Below are 12 crystals that contain oxygen. Their formation energy and maximum atomic spin moment come from PBE+U calculations carried out in VASP. These results say nothing about whether each crystal can be made. Several exist only as calculated structures.

| crystal | formation energy (eV/atom) | max. spin moment of an atom (μB) |
|---|---|---|
| KSrVO4 (P2_12_12_1) | -2.79 | 0.0 |
| CsK2Ni2O4 (Cmcm) | -1.28 | 1.0 |
| BaCa2V6O12 (P-6) | -2.76 | 1.9 |
| Cr4Co3CuO12 (R3) | -1.66 | 2.9 |
| Li2MgMn3O8 (R-3m) | -2.21 | 3.1 |
| ZnFe6O8 (Fm-3m) | -1.39 | 3.6 |
| Sr2MnRuO6 (I4/m) | -2.40 | 3.9 |
| CsMnSe2O8 (C2) | -1.50 | 3.9 |
| Na3Fe2NiO6 (C2/m) | -1.66 | 4.2 |
| Ca2AlFeO5 (Ima2) | -2.96 | 4.2 |
| Sr3MnRuO6 (R-3c) | -2.55 | 4.5 |
| GdCr4Cu3O12 (Immm) | -2.02 | 6.8 |

The maximum atomic spin moment and the formation energy vary here without a clear connection. Averaged over the 3 crystals that contain strontium, the formation energy is -2.58 eV/atom. For the remaining crystals the mean is -1.94 eV/atom.